## Computed ionisation energy, band gap and electron affinity of selected sheets that contain oxygen

For 12 sheets that contain oxygen, the ionisation energy, band gap and electron affinity were calculated with r2SCAN+rVV10 using VASP, and the results are collected in the table below. Structural relaxation was done beforehand, with PBE+D3(BJ).

\begin{tabular}{lrrrr}
\hline
crystal & form & ionisation energy (eV) & band gap (eV) & electron affinity (eV) \\
\hline
V2O5 & 2 layers & 9.20 & 1.78 & 7.41 \\
MnC2O6 & single layer & 8.88 & 2.05 & 6.84 \\
CuH2SO5 & 2 layers & 7.63 & 1.39 & 6.24 \\
WMoO4 & 2 layers & 6.71 & 1.05 & 5.65 \\
InBrO & single layer & 7.56 & 2.92 & 4.63 \\
Si2CO2 & 3 layers & 7.43 & 3.19 & 4.24 \\
Tl2O & 4 layers & 4.88 & 1.06 & 3.82 \\
As2O3 & 2 layers & 6.37 & 3.93 & 2.44 \\
PbO & 2 layers & 4.96 & 2.73 & 2.23 \\
Li4I2O & 2 layers & 6.29 & 5.10 & 1.19 \\
AlHO2 & 2 layers & 6.06 & 5.18 & 0.88 \\
Mg4H2O5 & single layer & 3.89 & 3.29 & 0.60 \\
\hline
\end{tabular}

If the crystals are compared in pairs, the one with the larger electron affinity usually has the smaller band gap. The trend does not hold everywhere. Compare V2O5 and WMoO4, with an electron affinity of 7.41 eV and 5.65 eV respectively. Although V2O5 has the larger electron affinity, its band gap of 1.78 eV is larger than the 1.05 eV found for WMoO4.